# Calculated mean nearest-neighbour distance and density of crystals of space group I4mm

For 20 crystals of space group I4mm, the mean nearest-neighbour distance and density were obtained from PBE calculations in VASP and are collected in the following table.

| crystal | mean nearest-neighbour distance (Å) | density (g/cm³) |
|---|---|---|
| Ba3Ti4PbO12 | 2.059 | 6.088 |
| Hf4Mo3C3N4 | 2.169 | 11.395 |
| Zr3Hf3RuN7 | 2.216 | 10.232 |
| AlBiTeO2 | 2.275 | 6.644 |
| VCoNiSi6 | 2.342 | 4.526 |
| TiCoRuSi6 | 2.413 | 4.721 |
| MnFeNi | 2.443 | 8.461 |
| ScIrSi3 | 2.457 | 6.475 |
| NbNiWSi6 | 2.471 | 6.816 |
| AlCoAg | 2.518 | 7.660 |
| YCu2SiGe | 2.524 | 6.390 |
| NiCuRu | 2.547 | 10.013 |
| Ge5Te2SeS2 | 2.614 | 5.173 |
| Al2CuMo2 | 2.674 | 7.001 |
| Cu2AuPdSn2 | 2.696 | 10.310 |
| CuPt2Mo2 | 2.715 | 14.496 |
| MnGe4Te3Se2 | 2.791 | 5.863 |
| Cs2SnICl5 | 2.834 | 3.416 |
| Rb2HfI5Cl | 3.039 | 4.251 |
| In4Bi3Sb | 3.106 | 8.161 |

Of all entries, CuPt2Mo2 shows the highest density (14.496 g/cm³) and Cs2SnICl5 the lowest (3.416 g/cm³). No clear relation between the density and the mean nearest-neighbour distance is apparent in this table.